## Calculated gap between filled and empty levels and maximum atomic spin moment of point defects in crystals that contain selenium

This table collects the gap between filled and empty levels and maximum atomic spin moment of 11 point defects in crystals that contain selenium. Each value was calculated in VASP with HSEsol. Structural relaxation preceded these calculations and was performed with PBE+D3(BJ).

| crystal | crystal structure | defect | gap between filled and empty levels (eV) | max. spin moment of an atom (μB) |
|---|---|---|---|---|
| W2Mo2TeSe7 | P3m1 | Mo vacancy (next to 6 Se), cell of 35 atoms | 0.0 | 0.0 |
| W3MoTe4Se4 | Cm | Se interstitial, cell of 25 atoms | 0.0 | 0.0 |
| SnSeS | P3m1 | Sb-doped, −1.2% biaxial strain in the (0001) plane, cell of 27 atoms | 0.1 | 0.2 |
| Al2SeS | P-6m2 | Al vacancy (next to 1 Al and 3 S), +1.5% biaxial strain in the (0001) plane, cell of 31 atoms | 0.1 | 0.1 |
| Al4SeS3 | P3m1 | P-doped, cell of 32 atoms | 0.3 | 0.2 |
| Mo2TeSe2S | P3m1 | Se vacancy (site 1 of 2), cell of 23 atoms | 0.4 | 0.0 |
| MoSe2 | P6_3/mmc | Fe-doped, −3% biaxial strain in the (0001) plane, cell of 24 atoms | 0.4 | 3.0 |
| Al2Se2BrCl | Pmm2 | Al vacancy (next to 2 Cl and 4 Se), −1.2% biaxial strain in the (001) plane, cell of 23 atoms | 0.7 | 0.3 |
| Cu3BiSe2ClO8 | Pmmn | Cu vacancy (site 1 of 2), cell of 29 atoms | 1.1 | 0.7 |
| Ga3In5Se5S3 | Cm | Se-on-In antisite (site 5 of 5), cell of 32 atoms | 1.1 | 0.4 |
| SiSeS | Pban | Br-doped, cell of 48 atoms | 1.6 | 0.2 |

The 3 crystals that contain tellurium have a mean gap between filled and empty levels of 0.1 eV, while the others average 0.7 eV. For most pairs of crystals, the one with the larger gap between filled and empty levels also has the larger maximum atomic spin moment. The trend does not hold for Br-doped SiSeS and Fe-doped MoSe2. Although the gap between filled and empty levels of Br-doped SiSeS is larger, at 1.6 eV compared with 0.4 eV, its maximum atomic spin moment is smaller: 0.2 μB against 3.0 μB.